# Formation energy and mean nearest-neighbour distance of crystals of space group P-3m1: calculated values

Below, 7 crystals of space group P-3m1 are listed together with their formation energy and mean nearest-neighbour distance, which were obtained from PBEsol calculations in VASP 6.6.1. The mean atomic mass is included for reference and follows from the formula rather than from the calculations.

```
crystal,formation energy (eV/atom),mean atomic mass (u),mean nearest-neighbour distance (Å)
Mg2TaO3,-2.3712,46,2.095
LaScIn2O6,-2.5108,51,2.146
ZrMoCN,-0.5357,53,2.219
Mn2SbAs,-0.0799,77,2.539
Cd3P2,0.0429,80,2.664
CsRb2Cl3,-1.9550,68,3.378
Ba3Zn2Cd,-0.1872,109,3.482
```

Where the mean nearest-neighbour distance is larger, the mean atomic mass is mostly higher too. This tendency is not followed by CsRb2Cl3 and Mn2SbAs. Although CsRb2Cl3 has the larger mean nearest-neighbour distance (3.378 Å, compared with 2.539 Å for Mn2SbAs), its mean atomic mass of 68 u is lower than the 77 u of Mn2SbAs. The largest mean nearest-neighbour distance in the table is found for Ba3Zn2Cd (3.482 Å), the smallest for Mg2TaO3 (2.095 Å).